The minimum optical phonon frequency, volume per atom and maximum zone-centre phonon frequency without LO shift of crystals of space group Pm-3n from calculation

I calculated the minimum optical phonon frequency, volume per atom and maximum zone-centre phonon frequency without LO shift of 7 crystals of space group Pm-3n with PBE, using CP2K 2026.2, and collect the results in the table below.

```
crystal  min. optical phonon at Γ (cm⁻¹)  volume per atom (Å³)  max. phonon at Γ, no LO shift (cm⁻¹)
AlMo3                             155.32                  15.5                                   342
Nb3Sb                             100.03                  18.7                                   232
Nb3Pt                              67.48                  17.4                                   263
TiMo3                             115.41                  16.1                                   277
Ti3Ir                             114.37                  15.7                                   320
PtMo3                              89.60                  15.8                                   252
OsMo3                              90.80                  15.5                                   277
```

As a rule, though not without exception, a crystal with a higher maximum zone-centre phonon frequency without LO shift has a smaller volume per atom here. An exception is Ti3Ir: its maximum zone-centre phonon frequency without LO shift of 320 cm⁻¹ is higher than that of OsMo3 (277 cm⁻¹), but its volume per atom is larger, 15.7 Å³ compared with 15.5 Å³. The 4 crystals that contain molybdenum have a mean volume per atom of 15.7 Å³, compared with 17.3 Å³ for the remaining ones.